# Computed density and volume per atom for crystals of space group P6_3mc

The following 11 crystals of space group P6_3mc are shown with density and volume per atom. The calculations used PBEsol and were run in VASP 6.6.1. The mean atomic mass is fixed by the formula. It is not an output of the calculations.

| crystal | density (g/cm³) | volume per atom (Å³) | mean atomic mass (u) |
|---|---|---|---|
| Ga3AsN2 | 5.9 | 14.645 | 52.02 |
| MgCd4O5 | 6.0 | 15.449 | 55.39 |
| CuCNO | 3.7 | 11.911 | 26.39 |
| Ga3SbN2 | 6.2 | 16.024 | 59.82 |
| Ga3PN2 | 5.3 | 13.985 | 44.69 |
| NbAlWC | 9.6 | 13.659 | 78.93 |
| MgHgTe2 | 5.9 | 33.989 | 120.02 |
| Al5AsC3 | 3.4 | 13.506 | 27.32 |
| HfSiO4 | 3.3 | 22.958 | 45.10 |
| TiRuCN | 7.2 | 10.066 | 43.74 |
| HfSi2C3 | 6.2 | 12.033 | 45.12 |

MgHgTe2 has the largest volume per atom in the table, 33.989 Å³. TiRuCN has the smallest volume per atom, 10.066 Å³. A higher mean atomic mass goes with a larger volume per atom in most cases here. Compare NbAlWC and HfSiO4. The mean atomic mass is higher for NbAlWC (78.93 u) than for HfSiO4 (45.10 u). The volume per atom is smaller for NbAlWC (13.659 Å³) than for HfSiO4 (22.958 Å³). Crystals that contain carbon, 5 of them, have a mean volume per atom of 12.235 Å³. The remaining ones have a mean of 19.508 Å³.